This section reports calculated formation energy, effective electron mass and volume per atom for 7 crystals of space group I4mm. All values were obtained with HSE06 as implemented in VASP 6.6.1.

```
crystal        formation energy (eV/atom)  electron mass (mₑ)  volume per atom (Å³)
Sr4Cu4Se2SOF4                     −2.1860                 0.4                17.044
Ba2Ca2BiPS                        −1.3884                 0.3                33.716
Ba4BiPO                           −1.5980                 0.3                34.933
Ba2Ca2BiAsS                       −1.4625                 0.3                34.337
Ba2Ca2BiSbS                       −1.5028                 0.2                35.928
Ba4BiPS                           −1.2589                 0.2                41.581
Ba4BiPSe                          −1.1783                 0.1                43.875
```

At the two ends of the range in volume per atom are Sr4Cu4Se2SOF4, with 17.044 Å³, and Ba4BiPSe, with 43.875 Å³. There is a general tendency for the volume per atom to be smaller in crystals with a larger effective electron mass. Among the crystals in the table, 4 contain phosphorus. Their mean volume per atom is 38.526 Å³, while that of the rest is 29.103 Å³. Descending one group of the periodic table gives the series Ba2Ca2BiPS 33.716 Å³, Ba2Ca2BiAsS 34.337 Å³, Ba2Ca2BiSbS 35.928 Å³. The volume per atom increases steadily along it.